**Screening films with (110) faces that contain oxygen by band gap and mean nearest-neighbour distance**

The band gap and mean nearest-neighbour distance shown below for 7 films with (110) faces that contain oxygen were calculated with PBEsol, with every run done in Quantum ESPRESSO.

| crystal | crystal structure | film | band gap (eV) | mean nearest-neighbour distance (Å) |
|---|---|---|---|---|
| Al2O3(110) | C2/m | 11.3 Å | 2.737 | 1.7590 |
| NaAgO(110) | half-Heusler | 5.9 Å | 0.400 | 2.1410 |
| SrO(110) | rock salt | 5.4 Å | 1.076 | 2.4774 |
| Y2Si2O7(110) | C2/m | 10.7 Å | 4.282 | 1.7379 |
| Ba2YTaO6(110) | Fm-3m | 8.9 Å | 2.337 | 2.1419 |
| BeO(110) | P4_2/mnm | 4.9 Å | 5.093 | 1.5404 |
| NiO2(110) | I4/m | 20.0 Å | 0.000 | 1.8486 |

The band gap ranges from 0.000 eV for NiO2(110) to 5.093 eV for BeO(110). On the whole, the larger the mean nearest-neighbour distance, the smaller the band gap. Compare SrO(110) and NiO2(110). The mean nearest-neighbour distance of SrO(110) (2.4774 Å) is larger than that of NiO2(110) (1.8486 Å), but the band gap of SrO(110) (1.076 eV) is larger than that of NiO2(110) (0.000 eV).